### A table of density of states near the Fermi level and maximum atomic spin moment for crystals that contain manganese

We calculated the density of states near the Fermi level and maximum atomic spin moment of 14 crystals that contain manganese with r2SCAN, using VASP. The table shows the results. The crystal structures had been relaxed with PBEsol before these calculations.

```
crystal     structure  DOS within 0.2 eV of the Fermi level (states/eV per atom)  max. spin moment of an atom (μB)
MnFeCo           I4mm                                                        0.8                             2.927
Mn2Ni4AuPd       Pmmm                                                        0.5                             3.812
ErMn2AlAs        I4mm                                                        1.4                             2.698
MnZnTe2         P-3m1                                                        0.2                             4.306
MnNi2Sb      P6_3/mmc                                                        0.4                             3.951
Mn2Sb          P4/nmm                                                        0.7                             3.591
MnNi5CuPt        Pmmm                                                        0.8                             3.687
La2MnFeO6         R-3                                                        0.2                             3.868
Mn2CoAuGe2      P-6m2                                                        0.5                             3.699
Mn3GeC          Pm-3m                                                        0.9                             2.689
MnCo3Sn3Pb         R3                                                        0.6                             3.427
MnNiRhSn        F-43m                                                        0.7                             3.921
SrMn2P2         P-3m1                                                        0.6                             2.579
MnNi2Pt          R-3m                                                        0.8                             3.534
```

Crystals with a larger maximum atomic spin moment mostly have a lower density of states near the Fermi level. MnNi5CuPt and SrMn2P2 break the pattern. The maximum atomic spin moment is 3.687 μB for MnNi5CuPt and 2.579 μB for SrMn2P2, yet the density of states near the Fermi level of MnNi5CuPt, 0.8 states/eV per atom, is higher than the 0.6 states/eV per atom of SrMn2P2. The maximum atomic spin moment of MnZnTe2, 4.306 μB, is the largest value in the table, and that of SrMn2P2, 2.579 μB, is the smallest.